Using CP2K 2026.2 at the PBE level, I obtained the mean nearest-neighbour distance and minimum direct gap for 7 crystals that contain niobium, as tabulated below.

```
crystal    structure  mean nearest-neighbour distance (Å)  minimum direct gap (eV)
NbAl3O7         Cmmm                                1.895                      1.4
Sr2NbBiO6       I4/m                                2.169                      2.2
ScNbO4         I-4m2                                2.009                      2.2
NbAlO4        Pmn2_1                                1.876                      2.4
ScNbPb2O6      Fm-3m                                2.189                      2.5
LaNbO4        Pmn2_1                                2.042                      2.8
Li2TaNbO6       Amm2                                1.904                      3.4
```

In terms of mean nearest-neighbour distance, ScNbPb2O6 (2.189 Å) and NbAlO4 (1.876 Å) mark the two ends of the set. Sorting the crystals by minimum direct gap reveals no clear pattern in the mean nearest-neighbour distance.